**Minimum direct gaps for crystals that contain hydrogen**

The table below lists the minimum direct gaps of 7 crystals that contain hydrogen, calculated with PBEsol+D3(BJ) in GPAW. Structural relaxation was carried out separately, with PBE+D3(BJ), prior to these calculations. The mean atomic mass requires no calculation beyond the formula itself.

<table>
<tr><th>crystal</th><th>mean atomic mass (u)</th><th>minimum direct gap (eV)</th></tr>
<tr><td>Rb5PH2 (P4/mmm)</td><td>57.54</td><td>0.5</td></tr>
<tr><td>CdH2O2 (P-3m1)</td><td>29.28</td><td>1.9</td></tr>
<tr><td>InH4NF4 (I4/mcm)</td><td>20.89</td><td>4.0</td></tr>
<tr><td>GaH4NF4 (I4/mcm)</td><td>16.38</td><td>5.1</td></tr>
<tr><td>MgZnH4O4 (C2/m)</td><td>15.77</td><td>3.2</td></tr>
<tr><td>LiHO (P4/nmm)</td><td>7.98</td><td>4.3</td></tr>
<tr><td>H2O (I4_1/amd)</td><td>6.00</td><td>5.5</td></tr>
</table>

The mean atomic mass and the minimum direct gap broadly move in opposite directions. Crystals with a higher mean atomic mass mostly have a smaller minimum direct gap. One departure from the trend: InH4NF4 has a higher mean atomic mass than MgZnH4O4 (20.89 u versus 15.77 u), while its minimum direct gap is larger (4.0 eV versus 3.2 eV). Of the crystals listed, H2O has the largest minimum direct gap, at 5.5 eV, while Rb5PH2 has the smallest, at 0.5 eV. It should be kept in mind that such calculations do not show whether every one of these crystals can be made. Some are known only as hypothetical structures.